Below are 13 point defects in crystals that contain silver with their distance to the site's neighbours, substitution energy and change in volume per atom. All values were calculated with PBEsol using the unnamed plane-wave code.

```
crystal      crystal structure                      defect  mean distance to neighbours (Å)  substitution energy (eV)  change in volume (%)
K2Ag8Te3Se3               Pmm2  La-doped, cell of 32 atoms                           3.8247                    −1.944                  −2.6
ZnAg2GeTe4                 I-4  As-doped, cell of 32 atoms                           2.4664                     0.780                  −1.7
FeAg2SnS4                 Fmm2  Ge-doped, cell of 32 atoms                           2.3022                     0.174                  −1.7
TlAg2I3                   Cmcm  Se-doped, cell of 24 atoms                           2.5269                     1.586                  −1.6
La3Ag4Sn4                 Immm   Y-doped, cell of 33 atoms                           3.2228                     0.265                  −0.8
AlAgTe2                     Pm  Pt-doped, cell of 32 atoms                           2.6040                    −1.259                  −0.8
CuAg2PSe4                  I-4  Si-doped, cell of 40 atoms                           2.2989                    −1.014                   0.0
In5AgSe4S4               P-42m  Zr-doped, cell of 28 atoms                           2.4871                    −1.050                   0.8
Ta2AgSb3                 P-4m2  Hg-doped, cell of 24 atoms                           2.8494                     0.072                   0.8
Ag3AsS4                 Pmn2_1  Te-doped, cell of 32 atoms                           2.6996                     0.534                   1.3
In3AgP2Se2               P-4m2  Pb-doped, cell of 32 atoms                           2.6915                     1.372                   1.4
In2Ag2Se3S                  C2  Cl-doped, cell of 32 atoms                           2.8407                     0.391                   2.2
AgCSN                     Pnnm  Te-doped, cell of 32 atoms                           2.0315                     0.792                   4.1
```

The largest distance to the site's neighbours belongs to La-doped K2Ag8Te3Se3 and the smallest distance to the site's neighbours to Te-doped AgCSN. No clear link between the substitution energy and the distance to the site's neighbours appears in these data. Only neutral defects are considered, with atoms exchanged with the pure elements.